## Crystals of space group P4/mmm: calculated lattice parameter a and reflectance at 589 nm

Collected here are the lattice parameter a and reflectance at 589 nm of 6 crystals of space group P4/mmm. None of the values is taken from experiment, since each was obtained in an HSE06 calculation with VASP 6.6.1.

| crystal | a (Å) | reflectance at 589 nm (%) |
|---|---|---|
| ZrGe2SnO6 | 4.064 | 18.68 |
| ZrSnPb2O6 | 4.125 | 15.60 |
| SrCaTi2O6 | 3.872 | 14.24 |
| Ba2HfTiO6 | 4.085 | 13.12 |
| Mg3BN3 | 3.076 | 12.52 |
| LaYAl2O6 | 3.727 | 10.87 |

The reflectance at 589 nm and the lattice parameter a broadly rise together: crystals whose reflectance at 589 nm is higher usually also have a larger lattice parameter a. An exception to the trend appears when ZrGe2SnO6 is compared with ZrSnPb2O6. The reflectance at 589 nm of ZrGe2SnO6, 18.68 %, is higher than that of ZrSnPb2O6, 15.60 %, and still its lattice parameter a is smaller, 4.064 Å against 4.125 Å. The reflectance at 589 nm of ZrGe2SnO6, 18.68 %, is the highest in the set, whereas that of LaYAl2O6, 10.87 %, is the lowest.